Calculations with SevenNet-0 in SevenNet 0.13.0 provided the transverse speed of sound and Poisson's ratio of 9 crystals that contain phosphorus, which are presented in the following table. Unlike the other columns, the mean atomic mass is not a result of the calculations but is obtained from the formula of each crystal.

\begin{tabular}{lrrrr}
\hline
crystal & structure & transverse speed of sound (km/s) & mean atomic mass (u) & Poisson's ratio \\
\hline
Sr3BPO3 & P6\_3/mmc & 2.784 & 44.08 & 0.255 \\
TaNbP2 & Pmm2 & 2.849 & 83.95 & 0.338 \\
Ga2AsP & P-4m2 & 2.542 & 61.34 & 0.309 \\
NiP2O6 & P-31m & 4.357 & 24.07 & 0.291 \\
GaB4AsP4 & R3m & 3.588 & 31.18 & 0.326 \\
AlIn5P6 & Cm & 2.608 & 65.58 & 0.289 \\
Y3InP3N & P4/mmm & 2.971 & 61.06 & 0.300 \\
Ca3GeP & Pm-3m & 3.083 & 44.77 & 0.266 \\
AlIn3Bi2P2 & P1 & 1.448 & 106.42 & 0.364 \\
\hline
\end{tabular}

Crystals with a higher transverse speed of sound tend to have a lower mean atomic mass, although the trend is not without exceptions. TaNbP2 and Ga2AsP go against this tendency. TaNbP2 has the higher transverse speed of sound of the two (2.849 km/s against 2.542 km/s). Yet its mean atomic mass is higher: 83.95 u against 61.34 u. Of the crystals in the table, 3 contain indium. Their transverse speed of sound averages 2.342 km/s, against 3.200 km/s for the others.